### Crystals that contain germanium and their mean nearest-neighbour distance and maximum atomic spin moment

The mean nearest-neighbour distance and maximum atomic spin moment were calculated for 6 crystals that contain germanium. The method is PBEsol. The program is GPAW. The column for mean atomic mass follows directly from each formula.

| crystal | structure | mean nearest-neighbour distance (Å) | max. spin moment of an atom (μB) | mean atomic mass (u) |
|---|---|---|---|---|
| MnFeGe4 | I422 | 2.5004 | 1.33 | 67 |
| CoNiGe2 | P4/mmm | 2.5100 | 0.47 | 66 |
| VGeSn | Fdd2 | 2.6652 | 0.60 | 81 |
| Fe2GeO | Cmmm | 2.1235 | 2.44 | 50 |
| Fe3Ge | P6_3/mmc | 2.4931 | 2.08 | 60 |
| MnCoGe2 | C2/m | 2.3565 | 0.80 | 65 |

Crystals with a higher mean atomic mass mostly have a larger mean nearest-neighbour distance. The tendency does not hold for MnFeGe4 and CoNiGe2. The mean atomic mass of MnFeGe4 is higher (67 u, against 66 u for CoNiGe2). Its mean nearest-neighbour distance is smaller (2.5004 Å, against 2.5100 Å). The largest value of the mean nearest-neighbour distance is 2.6652 Å, for VGeSn. The smallest is 2.1235 Å, for Fe2GeO.